## Results: work function and density of states near the Fermi level of films with (001) faces

The values of work function and density of states near the Fermi level shown here for 14 films with (001) faces come from PBE calculations carried out in CP2K. For the structures, we used geometries relaxed with PBEsol.

```json
[
  {"crystal": "WMo(001)", "crystal structure": "Pmmm", "film": "4.4 Å", "work function (eV)": 4.499, "DOS within 0.2 eV of the Fermi level (states/eV per atom)": 1.0},
  {"crystal": "MoGe2(001)", "crystal structure": "Pnma", "film": "4.3 Å", "work function (eV)": 4.141, "DOS within 0.2 eV of the Fermi level (states/eV per atom)": 0.8},
  {"crystal": "ReSi(001)", "crystal structure": "P2_13", "film": "7.1 Å", "work function (eV)": 4.755, "DOS within 0.2 eV of the Fermi level (states/eV per atom)": 0.7},
  {"crystal": "NbPdSi(001)", "crystal structure": "Pnma", "film": "14.8 Å", "work function (eV)": 4.243, "DOS within 0.2 eV of the Fermi level (states/eV per atom)": 0.7},
  {"crystal": "FeB(001)", "crystal structure": "Pnma", "film": "7.9 Å", "work function (eV)": 4.746, "DOS within 0.2 eV of the Fermi level (states/eV per atom)": 0.6},
  {"crystal": "WC(001)", "crystal structure": "Cmcm", "film": "7.4 Å", "work function (eV)": 4.526, "DOS within 0.2 eV of the Fermi level (states/eV per atom)": 0.6},
  {"crystal": "Ni2PdSb4(001)", "crystal structure": "C2/m", "film": "10.6 Å", "work function (eV)": 4.496, "DOS within 0.2 eV of the Fermi level (states/eV per atom)": 0.6},
  {"crystal": "PdSi(001)", "crystal structure": "Pnma", "film": "6.1 Å", "work function (eV)": 4.484, "DOS within 0.2 eV of the Fermi level (states/eV per atom)": 0.4},
  {"crystal": "Zr3CN2(001)", "crystal structure": "Immm", "film": "9.8 Å", "work function (eV)": 2.562, "DOS within 0.2 eV of the Fermi level (states/eV per atom)": 0.4},
  {"crystal": "MgAl2Cu(001)", "crystal structure": "Cmcm", "film": "14.1 Å", "work function (eV)": 4.238, "DOS within 0.2 eV of the Fermi level (states/eV per atom)": 0.4},
  {"crystal": "Zr2HfN3(001)", "crystal structure": "Immm", "film": "14.4 Å", "work function (eV)": 2.767, "DOS within 0.2 eV of the Fermi level (states/eV per atom)": 0.4},
  {"crystal": "VO2(001)", "crystal structure": "P4_2/mnm", "film": "4.2 Å", "work function (eV)": 4.881, "DOS within 0.2 eV of the Fermi level (states/eV per atom)": 0.3},
  {"crystal": "Mg5Zn3Cu2O10(001)", "crystal structure": "–", "film": "11 Å, Cu at the surface", "work function (eV)": 4.644, "DOS within 0.2 eV of the Fermi level (states/eV per atom)": 0.2},
  {"crystal": "ZrC(001)", "crystal structure": "rock salt", "film": "18.7 Å", "work function (eV)": 4.053, "DOS within 0.2 eV of the Fermi level (states/eV per atom)": 0.1}
]
```

Of all the entries, VO2(001) comes out with the largest work function (4.881 eV) and Zr3CN2(001) with the smallest work function (2.562 eV). Set against each other, the density of states near the Fermi level and the work function of these crystals show no clear connection. Averaged over the 3 entries that contain zirconium, the work function comes to 3.127 eV, against 4.514 eV for the remaining crystals.